## Elastic constant C13 and elastic constant C11 of crystals that contain platinum

Values of elastic constant C13 and elastic constant C11 were computed with MACE-MPA-0 in MACE 0.3.16 for 20 crystals that contain platinum. They are listed below.

| crystal | C13 (GPa) | C11 (GPa) |
|---|---|---|
| LaFePtGe2 (I-4m2) | 69.43 | 155.33 |
| InCuPt2 (P4/mmm) | 135.59 | 231.37 |
| RbPt2S3 (R-3m) | 18.33 | 82.25 |
| FeCo2Pt2 (I4/mmm) | 197.37 | 316.08 |
| Pt4SbP7 (R3) | 114.45 | 303.54 |
| ZnCo3PdPt3 (P4mm) | 176.35 | 362.68 |
| Co3Pt2Mo5 (P4/mmm) | 199.64 | 449.97 |
| MnCoNi3Pt3 (P4mm) | 166.24 | 291.59 |
| PtSnPbC (P3m1) | 44.21 | 85.91 |
| Co6PdPtSi8 (R3) | 161.86 | 340.25 |
| Pt2SeO (P4/mmm) | 111.62 | 160.22 |
| CoNiPtSi6 (P3m1) | 138.13 | 210.36 |
| CoPtMo2 (P3m1) | 150.23 | 234.99 |
| PdPt3Si4 (I4mm) | 132.25 | 264.99 |
| Al4CoPt (I422) | 67.81 | 200.03 |
| YAgPt2O4 (I4/mmm) | 93.67 | 190.49 |
| CrPtSe2 (P-3m1) | 64.58 | 91.33 |
| Pt3SnPbTeS (R3m) | 48.34 | 45.55 |
| Al2PtRh (P4/mmm) | 178.03 | 170.00 |
| MnCoPt6 (R-3m) | 155.52 | 275.08 |

The highest elastic constant C13 in the table is that of Co3Pt2Mo5, 199.64 GPa, and the lowest is that of RbPt2S3, 18.33 GPa. There is a tendency for the elastic constant C13 to be higher in crystals whose elastic constant C11 is higher. Pt4SbP7 has a higher elastic constant C11 than Al2PtRh (303.54 GPa against 170.00 GPa), but its elastic constant C13 is lower (114.45 GPa against 178.03 GPa).